The change in volume per atom, density of states near the Fermi level, distance to the site's neighbours and substitution energy in this table come from r2SCAN calculations in VASP and cover 7 indium-doped crystals.

| crystal | crystal structure | defect | change in volume (%) | DOS within 0.4 eV of the Fermi level (states/eV per atom) | mean distance to neighbours (Å) | substitution energy (eV) |
|---|---|---|---|---|---|---|
| CoSi2 | fluorite | In-doped, cell of 48 atoms | 3.2 | 0.3 | 2.6242 | 3.9 |
| NbSiAs | P4/nmm | In-doped, cell of 24 atoms | 2.6 | 0.2 | 2.6716 | 2.0 |
| HgPt2Se3 | P-3m1 | In-doped, cell of 36 atoms | 1.9 | 0.2 | 2.6827 | 0.4 |
| SiGeSn | P3m1 | In-doped, cell of 24 atoms | 1.6 | 0.1 | 2.6898 | 0.6 |
| W4Si7Ge | Amm2 | In-doped, cell of 36 atoms | 1.9 | 0.2 | 2.7134 | 2.2 |
| IrSn2 | fluorite | In-doped, cell of 24 atoms | 0.1 | 0.4 | 2.7966 | 0.0 |
| Al3Cu2 | P-3m1 | In-doped, cell of 30 atoms | 4.3 | 0.3 | 2.8184 | 2.8 |

On the whole, change in volume per atom rises with substitution energy in this table, with some exceptions. One case against the trend: for In-doped CoSi2 the substitution energy is 3.9 eV and the change in volume per atom is 3.2 %, for In-doped Al3Cu2 the substitution energy is 2.8 eV and the change in volume per atom is 4.3 %. The higher substitution energy here comes with the smaller change in volume per atom. The largest change in volume per atom in the table belongs to In-doped Al3Cu2 (4.3 %), the smallest to In-doped IrSn2 (0.1 %). The defects are neutral, and their energies are for atoms exchanged with the pure elements.